The band gap and effective electron mass of crystals that contain indium

The table below lists the band gap and effective electron mass of 9 crystals that contain indium, all calculated with optB86b-vdW in VASP. Relaxed structures were taken from a prior step with PBEsol.

```
crystal	band gap (eV)	electron mass (mₑ)
In4Te3S3 (P1)	0.902	0.13
In4Se3S (Pm)	0.402	0.18
GaInO3 (C2/m)	1.491	0.19
ScInN2 (R3m)	1.321	0.21
In2SeS (Pmn2_1)	0.622	0.23
Lu3InN4 (I4/mmm)	0.680	0.23
AlInO3 (Cm)	1.844	0.28
Al2GaInO6 (Cm)	2.796	0.31
ScInO3 (R32)	2.976	0.36
```

Among these crystals, the largest effective electron mass belongs to ScInO3 (0.36 mₑ) and the smallest effective electron mass to In4Te3S3 (0.13 mₑ). On the whole, a larger effective electron mass goes with a larger band gap in this table. An exception to the tendency is found in In2SeS and GaInO3, where the effective electron mass is larger for In2SeS (0.23 mₑ versus 0.19 mₑ) while the band gap of In2SeS is smaller (0.622 eV versus 1.491 eV). Taken on their own, the 4 crystals that contain oxygen give a mean effective electron mass of 0.29 mₑ, against 0.20 mₑ for the rest.